## Calculated band gap, mean nearest-neighbour distance and surface energy of films that contain gallium

These are my LDA results from CP2K for 11 films that contain gallium, listing the band gap, mean nearest-neighbour distance and surface energy of each.

| crystal | crystal structure | film | band gap (eV) | mean nearest-neighbour distance (Å) | surface energy (J/m²) |
|---|---|---|---|---|---|
| AlGaPN(11-20) | R3m | 7.1 Å | 1.0 | 1.9636 | 0.719 |
| GaP(110) | zinc blende | 3.9 Å | 1.7 | 2.2675 | 0.814 |
| GaAlN2(11-20) | P3m1 | 9.5 Å | 2.4 | 1.8477 | 2.295 |
| Ga3As2P(010) | Imm2 | 11.8 Å | 0.9 | 2.3649 | 0.815 |
| GaSb(110) | zinc blende | 8.6 Å | 0.5 | 2.6117 | 0.645 |
| Al6Ga(100) | C2/m | 9.4 Å | 0.0 | 2.7447 | 1.030 |
| Al2GaAs3(001) | Immm | 22.4 Å | 0.0 | 2.5626 | 0.939 |
| GaTlAsP(11-20) | R3m | 8.3 Å | 0.8 | 2.4074 | 0.629 |
| GaInSb2(11-20) | P3m1 | 4.5 Å | 1.2 | 2.6227 | 0.441 |
| Ga3AsN2(110) | Cmc2_1 | 10.3 Å | 1.2 | 2.0017 | 1.049 |
| GaN(110) | zinc blende | 8.0 Å | 1.5 | 1.8929 | 2.156 |

The 4 crystals that contain nitrogen have a mean band gap of 1.5 eV, the others one of 0.7 eV. I see a tendency for a larger band gap to come with a smaller mean nearest-neighbour distance, with a few entries that don't follow it. It doesn't hold for every pair. For GaInSb2(11-20) I get a band gap of 1.2 eV and a mean nearest-neighbour distance of 2.6227 Å, for GaTlAsP(11-20) a band gap of 0.8 eV and a mean nearest-neighbour distance of 2.4074 Å, so GaInSb2(11-20) has the larger band gap but its mean nearest-neighbour distance is larger. GaP(110) and AlGaPN(11-20) break the trend as well. GaP(110) has the larger band gap of the two (1.7 eV vs. 1.0 eV), but its mean nearest-neighbour distance of 2.2675 Å is larger than the 1.9636 Å I get for AlGaPN(11-20).